**Calculated minimum optical phonon frequency, Debye temperature and Poisson's ratio for crystals of space group Pm**

For 14 crystals of space group Pm, minimum optical phonon frequency, Debye temperature and Poisson's ratio were computed with PET-OMAD-S, using UPET, and are collected below.

```
crystal      min. optical phonon at Γ (cm⁻¹)  elastic Debye temperature (K)  Poisson's ratio
InCuAgSn                                  44                            152            0.412
Mg6Te3Se2S                                34                            213            0.354
PdPt3Ge4                                  55                            270            0.345
Sc3Ga3In2N8                               80                            436            0.343
PdPt3Si2Ge2                               47                            299            0.341
Ga2In2AsN3                                72                            338            0.337
MgZn2CdTe4                                28                            188            0.327
Zn3PbTeSe2S                               34                            197            0.308
Al2Ga2SbN3                                78                            355            0.300
Si2Ge3SnN8                                93                            571            0.298
ZnAl2SnN4                                107                            588            0.285
Li6WSiO8                                 118                            473            0.259
ZrTi3Si2Ge2                              130                            499            0.246
Hf4Ti2C3N3                               113                            578            0.214
```

At the top of the range sits InCuAgSn, with a Poisson's ratio of 0.412. Hf4Ti2C3N3 is at the bottom with 0.214. Set side by side, Poisson's ratio and Debye temperature mostly run against each other, a higher Poisson's ratio going with a lower Debye temperature.

Not every pair follows the tendency. The Poisson's ratio of Sc3Ga3In2N8 is higher than that of Zn3PbTeSe2S (0.343 versus 0.308), while its Debye temperature of 436 K is higher than the 197 K of Zn3PbTeSe2S. One more exception: PdPt3Ge4 has a higher Poisson's ratio than MgZn2CdTe4 (0.345 against 0.327), and yet its Debye temperature of 270 K is higher than MgZn2CdTe4's 188 K. Mean Poisson's ratio: 0.364 for the 3 crystals that contain indium, 0.298 for all others.